For 8 crystals that contain cobalt, the densities of states near the Fermi level were calculated with RPBE in Elk 10.4.9. The results follow. All structures had been relaxed with PBE before these calculations. The mean atomic mass follows directly from each formula and is not a calculated quantity.

| crystal | mean atomic mass (u) | DOS within 0.2 eV of the Fermi level (states/eV per atom) |
|---|---|---|
| CoNiSi4 (P4/mmm) | 38.3 | 0.2 |
| AlCo (CsCl type) | 43.0 | 0.4 |
| CoNiSi2 (Pmn2_1) | 43.4 | 0.4 |
| CoSi (CsCl type) | 43.5 | 0.8 |
| NbAlCo2 (P4/mmm) | 59.4 | 0.7 |
| NbGaCo2 (P4/mmm) | 70.1 | 0.7 |
| NbCo2 (cubic Laves) | 70.3 | 1.6 |
| CoNiSn2 (Pnnm) | 88.8 | 0.6 |

Crystals with a higher mean atomic mass tend to have a higher density of states near the Fermi level as well. CoNiSn2 and CoSi depart from this. CoNiSn2 has the higher mean atomic mass (88.8 u against 43.5 u), yet its density of states near the Fermi level is lower (0.6 states/eV per atom against 0.8 states/eV per atom).